Below are density of states near the Fermi level and mean nearest-neighbour distance for 13 crystals that contain silver. These are calculated values, obtained with LDA in Quantum ESPRESSO.

\begin{tabular}{lrr}
\hline
crystal & DOS within 0.2 eV of the Fermi level (states/eV per atom) & mean nearest-neighbour distance (Å) \\
\hline
Ag2F (CdI2 type) & 0.12 & 2.4120 \\
ScAgSn (half-Heusler) & 0.13 & 2.7455 \\
Ag3Au (C2/m) & 0.25 & 2.8182 \\
In3Ag2Au (Amm2) & 0.29 & 2.8410 \\
Li2InAg (F-43m) & 0.31 & 2.7600 \\
InAgAu3 (P3m1) & 0.32 & 2.6959 \\
InAg (R-3m) & 0.33 & 2.8948 \\
ScAg2 (I4/mmm) & 0.38 & 2.8432 \\
YAg2 (I4/mmm) & 0.39 & 2.9415 \\
In3AgO2 (R-3m) & 0.47 & 2.1103 \\
Ag4HgRh2Si (R3m) & 0.51 & 2.5561 \\
CuAgIrRu (P3m1) & 0.74 & 2.6072 \\
YAg2 (cubic Laves) & 0.86 & 2.9174 \\
\hline
\end{tabular}

Knowing the density of states near the Fermi level of a crystal here says little about its mean nearest-neighbour distance.